The elastic constant C12 and density of crystals that contain silver, as calculated

For 14 crystals that contain silver, the elastic constant C12 and density were calculated with PBEsol, using VASP, and are collected in the following table. No calculation was needed for the mean atomic mass, since it follows from the formula.

| crystal | structure | mean atomic mass (u) | C12 (GPa) | density (g/cm³) |
|---|---|---|---|---|
| Li5AgSO2 | P4/mmm | 23.0 | 12.4 | 3.0 |
| AgI | rock salt | 117.4 | 33.5 | 7.3 |
| GaInAg2Te4 | I-4 | 113.8 | 40.0 | 6.0 |
| Ag2Se | Pn-3m | 98.2 | 44.5 | 5.6 |
| Cu3AgBr4 | P-43m | 77.3 | 46.0 | 5.5 |
| YAgO2 | R-3m | 57.2 | 63.3 | 5.9 |
| CsAg2PS4 | I-42m | 63.5 | 66.2 | 4.5 |
| Ag2Se | antifluorite | 98.2 | 72.7 | 7.9 |
| MgZnAg2 | Heusler | 76.4 | 87.4 | 7.8 |
| CoAg2 | fluorite | 91.6 | 93.3 | 8.9 |
| TiCu4Ag | F-43m | 68.3 | 116.0 | 8.7 |
| InCuAgPd | F-43m | 98.2 | 138.8 | 10.4 |
| Co2AgMo | P4/mmm | 80.4 | 166.2 | 10.5 |
| AgRu2W | Heusler | 123.5 | 267.6 | 14.0 |

Of all crystals listed, AgRu2W has the highest elastic constant C12, at 267.6 GPa, and Li5AgSO2 the lowest, at 12.4 GPa. The elastic constant C12 and the density broadly rise together: the crystals with a higher elastic constant C12 mostly have a higher density. An exception is seen with CsAg2PS4 and AgI: CsAg2PS4 has the higher elastic constant C12 (66.2 GPa against 33.5 GPa), yet its density (4.5 g/cm³) is lower than that of AgI (7.3 g/cm³).